Given below: mean nearest-neighbour distance, density and formation energy of 9 crystals of space group I4/mmm that contain hydrogen. All values were calculated with PET-OMat-S, using UPET 0.3.1.

| crystal | mean nearest-neighbour distance (Å) | density (g/cm³) | formation energy (eV/atom) |
|---|---|---|---|
| Mg3H2Cl4 | 2.15 | 1.8 | -1.293 |
| ZrH2 | 2.08 | 5.6 | -0.597 |
| Li2PdH4 | 1.81 | 3.2 | -0.339 |
| TiH2 | 1.92 | 3.8 | -0.508 |
| K2PtH4 | 2.00 | 3.5 | -0.429 |
| Ag2PdH4 | 1.87 | 7.2 | 0.154 |
| HfH2 | 2.05 | 11.5 | -0.505 |
| Rb5H4Cl | 2.93 | 2.2 | -0.500 |
| Na2PdH4 | 1.89 | 2.8 | -0.276 |

The formation energy is highest for Ag2PdH4 (0.154 eV/atom) and lowest for Mg3H2Cl4 (-1.293 eV/atom). In most cases, the crystal with the higher formation energy has the smaller mean nearest-neighbour distance. This does not hold for Rb5H4Cl and ZrH2. The formation energy of Rb5H4Cl, -0.500 eV/atom, exceeds the -0.597 eV/atom of ZrH2, but the mean nearest-neighbour distance of Rb5H4Cl is larger: 2.93 Å against 2.08 Å. Mean formation energy: -0.154 eV/atom for the 3 crystals that contain palladium, -0.639 eV/atom for the rest. TiH2 and Rb5H4Cl have nearly the same formation energy (-0.508 eV/atom and -0.500 eV/atom) but clearly different mean nearest-neighbour distances: 1.92 Å and 2.93 Å. Down the group, the formation energy has no steady direction: TiH2 -0.508 eV/atom, ZrH2 -0.597 eV/atom, HfH2 -0.505 eV/atom.